Each row gives volume per atom, formation energy and density for one of 10 crystals of space group C222. The values come from PBE calculations in VASP 6.6.1.

| crystal | volume per atom (Å³) | formation energy (eV/atom) | density (g/cm³) |
|---|---|---|---|
| Ti3NbO8 | 12.12 | -2.9542 | 4.16 |
| Ga3Ge2BiSe8 | 24.44 | -0.2284 | 5.80 |
| Ti2Si3Ge | 14.66 | -0.5063 | 4.77 |
| Hg6Te4SeS | 34.08 | -0.1495 | 7.41 |
| ScGe2Sb3Te4Se4 | 29.38 | -0.2704 | 5.58 |
| In8CuAg3 | 22.65 | -0.0178 | 7.98 |
| Al8Cu2PtRu | 15.53 | -0.3769 | 5.69 |
| TiCr2Si6 | 12.66 | -0.3797 | 4.67 |
| Zr3TiO8 | 13.86 | -3.3380 | 4.49 |
| Ti2CrSi6 | 13.41 | -0.4605 | 4.35 |

The formation energy and the density tend to increase together in this table. The tendency does not hold for Ti3NbO8 and Zr3TiO8. Here Ti3NbO8 has the higher formation energy, -2.9542 eV/atom against -3.3380 eV/atom, but a lower density, 4.16 g/cm³ against 4.49 g/cm³. The highest density is found for In8CuAg3, with 7.98 g/cm³. The lowest is found for Ti3NbO8, with 4.16 g/cm³. With PBE, volumes tend to be slightly too large. This makes the densities slightly too low.